For 17 crystals of three elements, the formation energy and volume per atom given here were obtained from calculations with PBE+D3(BJ), performed in Quantum ESPRESSO. Of the quantities listed, the mean atomic mass alone is taken from the formula and not from the calculations.

| crystal | structure | formation energy (eV/atom) | volume per atom (Å³) | mean atomic mass (u) |
|---|---|---|---|---|
| BiTeCl | P6_3mc | -0.638 | 32.25 | 124 |
| NaSbTe2 | P4/mmm | -0.360 | 29.20 | 100 |
| Ga7InSe8 | P3m1 | -0.538 | 25.05 | 77 |
| In4Se3S | Pm | -0.506 | 28.43 | 91 |
| GaSbAs2 | P3m1 | 0.064 | 27.82 | 85 |
| GeSnSe4 | C2/m | -0.241 | 23.86 | 85 |
| Ga3InSe4 | P3m1 | -0.519 | 25.74 | 80 |
| Ca2NCl | P-3m1 | -1.690 | 18.68 | 32 |
| BiSb3Se6 | R3m | -0.300 | 26.65 | 105 |
| AlCuBr4 | Cmmm | -0.897 | 24.51 | 68 |
| LiPO3 | R3m | -1.989 | 15.58 | 17 |
| B4PN3 | Imm2 | -0.519 | 10.55 | 15 |
| AuHg3S2 | Pmma | 0.000 | 23.70 | 144 |
| Cd2As2O5 | P-3m1 | -0.814 | 13.16 | 51 |
| LiAlBr4 | Cmmm | -1.412 | 24.56 | 59 |
| GeSn2C | Pmm2 | 0.582 | 21.42 | 81 |
| CdH2O2 | P3m1 | -0.882 | 10.62 | 29 |

Of all the entries, BiTeCl shows the largest volume per atom (32.25 Å³), while B4PN3 shows the smallest volume per atom (10.55 Å³). In general, the volume per atom tends to be larger where the mean atomic mass is higher. AuHg3S2 and GaSbAs2 do not follow the tendency. The mean atomic mass is 144 u for AuHg3S2 and 85 u for GaSbAs2, so higher for AuHg3S2, while the volume per atom of AuHg3S2 (23.70 Å³) is smaller than that of GaSbAs2 (27.82 Å³). The 3 crystals that contain oxygen have a mean volume per atom of 13.12 Å³, while the remaining crystals have a mean of 24.46 Å³.